Point defects in crystals that contain titanium: outward shift of the neighbours, density of states near the Fermi level and defect formation energy

Using VASP with PBEsol, the outward shift of the neighbours, density of states near the Fermi level and defect formation energy of 10 point defects in crystals that contain titanium were calculated, and they are listed in the following table.

| crystal | crystal structure | defect | mean outward shift of neighbours (Å) | DOS within 0.4 eV of the Fermi level (states/eV per atom) | defect formation energy (eV) |
|---|---|---|---|---|---|
| TiTaAl12Mo2 | I4/mmm | Mo vacancy, cell of 31 atoms | −0.03 | 0.31 | 1.51 |
| Ti2SiGe | Pmmm | Si vacancy, cell of 31 atoms | −0.02 | 0.71 | 2.10 |
| ZrHfTi2N4 | Pmm2 | Hf vacancy, cell of 31 atoms | 0.08 | 0.31 | 4.13 |
| TiAlRu2 | P4/mmm | Al-on-Ti antisite, cell of 32 atoms | 0.00 | 0.65 | 0.15 |
| HfTiCN | R3m | C vacancy (next to 6 Ti), cell of 31 atoms | 0.10 | 0.28 | 0.99 |
| TiTa2NbC4 | R3m | Nb-on-Ta antisite (site 1 of 2), cell of 32 atoms | 0.01 | 0.32 | 0.09 |
| Ti4As3 | I-43d | Ti vacancy, cell of 27 atoms | −0.03 | 0.73 | −0.07 |
| Ti5Te4 | I4/m | Ti-on-Te antisite, cell of 27 atoms | −0.08 | 0.90 | 4.45 |
| HfTiC2 | P4/mmm | Ti-on-Hf antisite, cell of 32 atoms | −0.04 | 0.16 | 0.19 |
| ZrTi3Si8 | Amm2 | Ti vacancy (site 1 of 2), cell of 35 atoms | −0.10 | 0.27 | 3.11 |

The density of states near the Fermi level ranges from 0.16 states/eV per atom for the Ti-on-Hf antisite in HfTiC2 to 0.90 states/eV per atom for the Ti-on-Te antisite in Ti5Te4. No clear connection between the density of states near the Fermi level and the defect formation energy can be seen in this table. Grouping the crystals shows that the 3 which contain hafnium reach a mean density of states near the Fermi level of 0.25 states/eV per atom, against 0.56 states/eV per atom for the others.